The table below lists the Debye temperature, volume per atom and formation energy of 15 crystals that contain lead, as calculated with LDA in CP2K. The values of the mean atomic mass follow directly from the chemical formula and are not calculated results.

| crystal | elastic Debye temperature (K) | volume per atom (Å³) | mean atomic mass (u) | formation energy (eV/atom) |
|---|---|---|---|---|
| PbTiO3 (cubic perovskite) | 512.72 | 11.7 | 60.6 | -2.5709 |
| Si5Pb (P3m1) | 381.62 | 21.9 | 57.9 | 0.1946 |
| La2SnPbO6 (R-3) | 314.94 | 15.3 | 70.0 | -2.5655 |
| Cd3PbS4 (Pm-3m) | 282.53 | 20.7 | 84.1 | -0.5673 |
| PbS (rock salt) | 242.31 | 24.5 | 119.6 | -0.6170 |
| YCu2Pb (Heusler) | 238.20 | 17.7 | 105.8 | -0.2763 |
| Pb2SeS (P4/mmm) | 230.93 | 25.8 | 131.4 | -0.5546 |
| Pb2SeS (R-3m) | 230.65 | 25.8 | 131.4 | -0.5618 |
| ZnPbSe2 (R-3m) | 219.74 | 22.2 | 107.6 | -0.4330 |
| PbSe (rock salt) | 216.25 | 27.1 | 143.1 | -0.5173 |
| SnPb3Te3Se (P4/mmm) | 207.38 | 30.4 | 150.3 | -0.3588 |
| LaSn2Pb (P4/mmm) | 198.84 | 26.9 | 145.9 | -0.5567 |
| PbTe (rock salt) | 196.92 | 32.0 | 167.4 | -0.3713 |
| ZnPb2Te2S (P-3m1) | 181.34 | 26.1 | 127.8 | -0.3585 |
| LaPb3 (Cu3Au type) | 163.01 | 28.1 | 190.1 | -0.5470 |

Crystals with a higher mean atomic mass mostly have a lower Debye temperature. An exception is found in PbSe and ZnPb2Te2S: PbSe has the higher mean atomic mass of the two (143.1 u against 127.8 u), yet its Debye temperature is higher than that of ZnPb2Te2S (216.25 K against 181.34 K).

A further exception is given by Pb2SeS (P4/mmm) and ZnPbSe2. The higher mean atomic mass is found for Pb2SeS (P4/mmm) (131.4 u against 107.6 u), yet its Debye temperature (230.93 K) is higher than that of ZnPbSe2 (219.74 K). Along PbS 242.31 K, PbSe 216.25 K, PbTe 196.92 K, where only one element moves down its group, each step is accompanied by a fall in the Debye temperature.